**Crystals of space group P4/mmm: calculated maximum atomic spin moment, density of states near the Fermi level and Fermi velocity**

Calculations with LAK in VASP give the maximum atomic spin moment, density of states near the Fermi level and Fermi velocity listed below for 9 crystals of space group P4/mmm. The crystal structures had been relaxed with PBE before these calculations.

| crystal | max. spin moment of an atom (μB) | DOS within 0.2 eV of the Fermi level (states/eV per atom) | mean Fermi velocity (×10⁵ m/s) |
|---|---|---|---|
| FeNiPt2 | 3.529 | 0.508 | 4.48 |
| FeNiAu2 | 3.388 | 0.911 | 3.00 |
| FeNiIr2 | 3.327 | 0.896 | 3.55 |
| MnFe3 | 3.236 | 0.659 | 4.00 |
| HfCrN2 | 3.049 | 0.311 | 6.10 |
| CoAgO2 | 2.707 | 0.402 | 4.66 |
| CrMoC2 | 2.439 | 0.334 | 5.11 |
| CoPt | 2.253 | 0.727 | 4.63 |
| NiPd | 1.047 | 1.120 | 3.40 |

- Crystals with a higher density of states near the Fermi level tend to have a lower Fermi velocity.
- An exception is found in CoPt and FeNiPt2: although the density of states near the Fermi level of CoPt is higher (0.727 states/eV per atom against 0.508 states/eV per atom), its Fermi velocity is higher than that of FeNiPt2 (4.63 ×10⁵ m/s against 4.48 ×10⁵ m/s).
- Of all crystals listed, HfCrN2 has the highest Fermi velocity (6.10 ×10⁵ m/s), while FeNiAu2 has the lowest (3.00 ×10⁵ m/s).
- The mean Fermi velocity is 3.61 ×10⁵ m/s for the 4 crystals that contain nickel and 4.90 ×10⁵ m/s for the others.